Calculated data: formation energies of 15 crystals that contain copper. Method: PBEsol. Program: VASP 6.6.1. Mean atomic mass comes from the formula alone, not from the calculations.

```
crystal       structure  formation energy (eV/atom)  mean atomic mass (u)
ZrCuMoO6         P4_2nm                     -2.1153                  38.5
Al3NiCu            P3m1                     -0.4362                  40.6
GaInCu2O4          P2/m                     -1.2686                  47.0
GaInCu2S4           I-4                     -0.5612                  55.0
Cu2SiGeAs2S2        R3m                     -0.2537                  55.2
CdCo6Cu2Si3        Cmmm                     -0.2778                  56.4
Mg3CdCu8          P-4m2                     -0.1121                  57.8
CdCu3Se2S2         P3m1                     -0.1971                  65.6
Cu2Ge            P4/nmm                      0.0218                  66.6
NbCu            WC type                      0.2398                  78.2
Ni4CuAgSnSb       I-4m2                     -0.1183                  80.8
Cu3Pd3Sn2           R3m                     -0.2652                  93.4
InCuAgPd3          P3m1                     -0.2787                 100.9
CuAgPt2         Heusler                      0.1119                 140.4
Cu2AuBi3          P-3m1                      0.0330                 158.5
```

Formation energy and mean atomic mass tend to rise together. Where the formation energy is higher, the mean atomic mass is mostly higher. An example that breaks the trend is Mg3CdCu8, whose formation energy of -0.1121 eV/atom is higher than the -0.2787 eV/atom of InCuAgPd3, but whose mean atomic mass of 57.8 u is lower than the 100.9 u of InCuAgPd3. For formation energy, the top value is 0.2398 eV/atom, for NbCu. The bottom value is -2.1153 eV/atom, for ZrCuMoO6.